Crystals that contain scandium: band gap and effective electron mass

What follows are the calculated band gap and effective electron mass of 7 crystals that contain scandium. The method was PBE+rVV10L, and the program was VASP. Before these calculations, the structures had already been relaxed with PBE. The mean atomic mass is not a computed result. It follows directly from each formula.

```
crystal          mean atomic mass (u)  band gap (eV)  electron mass (mₑ)
Y6ScInN8 (P2/m)                  50.3            0.5                0.23
Sc3In2N5 (R-3m)                  43.5            1.2                0.62
YScGa2N4 (R3m)                   41.2            0.7                0.32
ScNbO4 (Cmmm)                    33.6            2.0                0.85
ScAlGa2N4 (R3m)                  33.4            1.3                0.37
ScAlGa2O6 (R3)                   30.7            3.7                0.35
Sc2AlGaO6 (R3)                   28.3            4.5                0.59
```

Of all the crystals here, Sc2AlGaO6 has the largest band gap, at 4.5 eV. Y6ScInN8 has the smallest, at 0.5 eV. The band gap and the mean atomic mass mostly pull in opposite directions. A larger band gap usually comes with a lower mean atomic mass. Sc3In2N5 and YScGa2N4 go against this tendency. Sc3In2N5 has the larger band gap, 1.2 eV against 0.7 eV. Yet its mean atomic mass is higher, 43.5 u against 41.2 u. Split the table in two. The 3 crystals that contain oxygen average 3.4 eV in band gap, and the remaining ones average 0.9 eV.